## Mean nearest-neighbour distance, formation energy, minimum direct gap and density across crystals of four elements

The table below lists mean nearest-neighbour distance, formation energy, minimum direct gap and density for 11 crystals of four elements. All values are calculated, using PBE+D3 in CP2K.

| crystal | structure | mean nearest-neighbour distance (Å) | formation energy (eV/atom) | minimum direct gap (eV) | density (g/cm³) |
|---|---|---|---|---|---|
| Sb4Te3Se2S | Cm | 2.926 | −0.2098 | 0.2 | 5.90 |
| Ca4SbBr2N | I-4m2 | 2.716 | −1.4240 | 1.7 | 3.55 |
| MgZn3HgTe5 | R3m | 2.689 | −0.4301 | 0.5 | 5.65 |
| LiIn2AgSe4 | I-4 | 2.553 | −0.6827 | 0.8 | 5.10 |
| AlGa2SbAs2 | I-4m2 | 2.523 | −0.3179 | 0.2 | 4.78 |
| AlIn7AsP7 | Pm | 2.520 | −0.3026 | 0.5 | 4.53 |
| Al2In3As4P | R3m | 2.512 | −0.3421 | 0.3 | 4.65 |
| Al2InAs2P | Cm | 2.444 | −0.4515 | 1.3 | 4.04 |
| AlGaIn2O6 | R3 | 1.980 | −1.9714 | 2.0 | 6.27 |
| AlGaInN3 | P3m1 | 1.958 | −0.5587 | 0.7 | 5.55 |
| AlGa2InO6 | Cm | 1.897 | −1.9655 | 1.8 | 5.49 |

The formation energy ranges from −1.9714 eV/atom for AlGaIn2O6 to −0.2098 eV/atom for Sb4Te3Se2S. Crystals with a larger minimum direct gap mostly have a lower formation energy. It's a tendency, not a rule. The trend breaks for AlIn7AsP7 and Al2In3As4P. Their minimum direct gaps are 0.5 eV and 0.3 eV, their formation energies −0.3026 eV/atom and −0.3421 eV/atom. So AlIn7AsP7 has the larger minimum direct gap but a higher formation energy.